## Table of Fermi velocity and density of states near the Fermi level for a set of crystals that contain palladium

For this screening we calculated the Fermi velocity and density of states near the Fermi level of 15 crystals that contain palladium using rSCAN as implemented in VASP, and the results are collected in the table. We took structures that had already been relaxed with PBEsol. The mean atomic mass listed for each crystal is fixed by its formula and is not an outcome of the calculations.

```
crystal,structure,mean atomic mass (u),mean Fermi velocity (×10⁵ m/s),DOS within 0.2 eV of the Fermi level (states/eV per atom)
FePd2Rh,Heusler,92.90,2.549,1.22
Ni2PdPt,Pmmm,104.72,3.066,1.14
PdPt3,Cu3Au type,172.91,3.336,1.62
CuPd3,Cmmm,95.70,3.538,1.02
CoPd3,P4/mmm,94.55,3.574,0.81
HfPd2,I4/mmm,130.44,4.464,0.58
Mn2PdPt,F-43m,102.84,4.475,0.68
Fe2PdPt,Pmmm,103.30,4.902,0.60
AlGaCoPd,P4mm,65.51,6.818,0.31
PdSi,I-4m2,67.25,6.979,0.52
PdPtSi,I-4m2,109.86,7.242,0.41
InAu2Pd,P4/mmm,153.79,7.710,0.39
CuPdSb2,P-3m1,103.37,8.095,0.37
BePd2,I4/mmm,73.95,8.823,0.29
PdGe2,fluorite,83.89,9.455,0.34
```

The Fermi velocity and the density of states near the Fermi level pull in opposite directions. A higher Fermi velocity usually means a lower density of states near the Fermi level. Not every crystal fits, though. InAu2Pd has a Fermi velocity of 7.710 ×10⁵ m/s against 6.818 ×10⁵ m/s for AlGaCoPd, but its density of states near the Fermi level, at 0.39 states/eV per atom, is higher than the 0.31 states/eV per atom of AlGaCoPd. At the top of the range, the Fermi velocity of PdGe2 is highest, at 9.455 ×10⁵ m/s. At the bottom sits FePd2Rh, with 2.549 ×10⁵ m/s.